## Crystals of space group Cm: formation energy and band gap

This table gathers calculated formation energy and band gap for 12 crystals of space group Cm. The calculations were done in Quantum ESPRESSO 7.5 with PBEsol. Note for the mean atomic mass: it comes from the formula alone, not from the calculations.

```
crystal,formation energy (eV/atom),band gap (eV),mean atomic mass (u)
Al3Ga3P2N4,-0.6875,0.0,34
Ga2In4SbAs2P3,-0.1851,0.0,80
In5As4P,-0.1970,0.0,90
FeNiB2,-0.4002,0.0,34
CrFeCo2N4,-0.2807,0.0,35
Ga2InSb3,-0.0892,0.0,103
Al2In4As5P,-0.2730,0.4,77
Y3Sc2Al3N8,-1.5404,0.5,34
MgZnCd3Te5,-0.4565,1.0,106
NbSb3O10,-1.5837,1.3,44
Al3Ga2As2P3,-0.4519,1.3,46
CsLiMoO4,-2.0882,4.0,43
```

Crystals with a larger band gap mostly have a lower formation energy. The tendency does not hold everywhere. Compare Al2In4As5P and Al3Ga3P2N4: the band gap is 0.4 eV for Al2In4As5P and 0.0 eV for Al3Ga3P2N4, while the formation energy is -0.2730 eV/atom for Al2In4As5P and -0.6875 eV/atom for Al3Ga3P2N4, so the formation energy of Al2In4As5P is higher. Taking only the 4 crystals that contain indium, we get a mean formation energy of -0.1861 eV/atom. The other crystals give -0.9361 eV/atom.

With PBEsol, calculated band gaps tend to come out smaller than the measured values.